The band gaps of 13 crystals of space group Fm-3m were computed at the HSE06@PBE level with GPAW 26.7.0. The table below gives the results. The crystal structures had been relaxed with PBE before these calculations. The mean atomic mass column followed directly from each formula and was not calculated.

```
crystal	band gap (eV)	mean atomic mass (u)
Li3As	1.77	23.94
K2NaYF6	8.42	30.41
Li2TaNbO6	3.78	38.37
Rb2GeF6	8.24	39.73
Sr2MgWO6	4.62	47.94
RbIn2MoF6	1.49	52.50
K2ReCl6	2.75	53.01
Ba2LaNbO6	4.87	60.25
Cs2NaBiF6	6.46	61.18
Rb2HfCl6	5.73	62.46
Cs2HfCl6	5.81	73.00
CsTlF3	3.33	78.86
Cs3Sb	1.19	130.12
```

In this set, the band gap did not follow the mean atomic mass in any clear way.